### Point defects in crystals that contain silicon compared by maximum gap near the Fermi level and maximum shift of a host atom

Calculated values only: maximum gap near the Fermi level and maximum shift of a host atom of 12 point defects in crystals that contain silicon, obtained with GPAW 26.7.0 at the PBEsol level.

```
crystal    crystal structure                                             defect  max. gap near the Fermi level (eV)  max. shift of a host atom (Å)
Si3N4                  I-43d                   H interstitial, cell of 29 atoms                               3.862                           0.09
Si3Ge3N8                 P-6         N vacancy (next to 3 Ge), cell of 27 atoms                               1.436                           0.12
SiGeSn2C4              P-4m2                Sn-on-Si antisite, cell of 32 atoms                               1.260                           0.20
Si3SnC4                P-43m                 Si-on-C antisite, cell of 32 atoms                               0.861                           0.27
Si9Ge                    I-4                Si-on-Ge antisite, cell of 40 atoms                               0.470                           0.04
SiC                   P6_3mc         Si vacancy (site 1 of 3), cell of 47 atoms                               0.452                           0.32
Si7Ge                   Amm2                  Li interstitial, cell of 33 atoms                               0.371                           0.09
Si3Ge7                   R3m  Si-on-Ge antisite (site 5 of 7), cell of 30 atoms                               0.326                           0.04
Si5Ge                     Pm                  Li interstitial, cell of 25 atoms                               0.321                           0.09
SiGe                      Pm  Ge-on-Si antisite (site 4 of 4), cell of 32 atoms                               0.242                           0.04
SiGe4                   Imm2                  Ge interstitial, cell of 31 atoms                               0.233                           2.48
Si2Ge                   C2/m                   H interstitial, cell of 37 atoms                               0.212                           0.50
```

Within this set, the maximum shift of a host atom cannot be read off from the maximum gap near the Fermi level. Between the H interstitial in Si2Ge (0.212 eV) and the H interstitial in Si3N4 (3.862 eV) lies the whole spread of maximum gap near the Fermi level in this table.